Calculations with PBE+D3(BJ) in VASP provide the elastic constant C44, bulk modulus and band gap of 11 crystals that contain fluorine, which are given in the table below.

| crystal | structure | C44 (GPa) | bulk modulus (GPa) | band gap (eV) |
|---|---|---|---|---|
| MgAgF3 | cubic perovskite | 34.24 | 85.13 | 2.1 |
| LiMgF3 | cubic perovskite | 31.39 | 76.56 | 6.0 |
| NaMgF3 | cubic perovskite | 37.25 | 75.55 | 6.1 |
| KMgF3 | cubic perovskite | 46.91 | 72.62 | 7.2 |
| MoAsF | R3m | 10.29 | 56.32 | 1.1 |
| MgF2 | R-3m | 23.95 | 47.87 | 6.7 |
| Cs2NaGaF6 | Fm-3m | 25.29 | 39.18 | 6.0 |
| Cs2GaTlF6 | Fm-3m | 9.35 | 36.85 | 4.7 |
| CsF | CsCl type | 2.04 | 27.34 | 6.1 |
| TaF5 | I4/m | 14.71 | 24.87 | 5.0 |
| BiF5 | I4/m | 9.97 | 21.41 | 1.9 |

On the whole, the crystals with the higher elastic constant C44 are also those with the higher bulk modulus. An exception is KMgF3. Its elastic constant C44 of 46.91 GPa exceeds the 34.24 GPa of MgAgF3, but its bulk modulus, 72.62 GPa, is lower than that of MgAgF3, 85.13 GPa. Consider the series LiMgF3 76.56 GPa, NaMgF3 75.55 GPa, KMgF3 72.62 GPa. Only one element differs from step to step, each time the next one down its group, and the bulk modulus becomes smaller at each step. The bulk modulus ranges from 21.41 GPa for BiF5 to 85.13 GPa for MgAgF3. For the 5 crystals that contain magnesium, the bulk modulus averages 71.55 GPa, against 34.33 GPa for the other crystals. With PBE+D3(BJ), calculated band gaps usually come out smaller than the measured values.